Here we have 13 point defects in crystals that contain indium, and for each one the table lists the change in volume per atom and distance to the site's neighbours, which we calculated with rVV10 in the unnamed plane-wave code.

<table>
<tr><th>crystal</th><th>crystal structure</th><th>defect</th><th>change in volume (%)</th><th>mean distance to neighbours (Å)</th></tr>
<tr><td>GaInSeS</td><td>P-6m2</td><td>P-doped, cell of 32 atoms</td><td>-1.1</td><td>2.37</td></tr>
<tr><td>InGe2SbTe5</td><td>P3m1</td><td>Al-doped, cell of 36 atoms</td><td>-0.6</td><td>2.78</td></tr>
<tr><td>In2Te3</td><td>R-3m</td><td>Na-doped, cell of 35 atoms</td><td>-0.6</td><td>3.14</td></tr>
<tr><td>InSiTe3</td><td>P-31m</td><td>S-doped, cell of 30 atoms</td><td>-1.5</td><td>2.15</td></tr>
<tr><td>ScInTe3</td><td>Cmc2_1</td><td>Mn-doped, cell of 30 atoms</td><td>-1.4</td><td>2.89</td></tr>
<tr><td>InCl</td><td>Cmcm</td><td>25% Cd</td><td>-6.4</td><td>3.00</td></tr>
<tr><td>Zn3In2Te6</td><td>P3m1</td><td>Cd-doped, cell of 33 atoms</td><td>-0.2</td><td>2.86</td></tr>
<tr><td>InBi3Se6</td><td>Cm</td><td>Hf-doped, cell of 30 atoms</td><td>-0.1</td><td>2.75</td></tr>
<tr><td>InSe</td><td>P6_3/mmc</td><td>Be-doped, cell of 32 atoms</td><td>-1.0</td><td>2.51</td></tr>
<tr><td>HfIn2Se3</td><td>P2_1/m</td><td>Pb-doped, cell of 24 atoms</td><td>-0.1</td><td>3.26</td></tr>
<tr><td>Zn2In2S5</td><td>R3m</td><td>Ag-doped, cell of 36 atoms</td><td>0.8</td><td>2.51</td></tr>
<tr><td>In3Te4</td><td>R-3m</td><td>Al-doped, cell of 28 atoms</td><td>-1.1</td><td>2.93</td></tr>
<tr><td>InSbTe2S</td><td>R3m</td><td>P-doped, cell of 35 atoms</td><td>-1.5</td><td>2.65</td></tr>
</table>

The change in volume per atom spans from -6.4 % for InCl with 25% Cd up to 0.8 % for Ag-doped Zn2In2S5. So here the distance to the site's neighbours doesn't follow the change in volume per atom in any obvious way.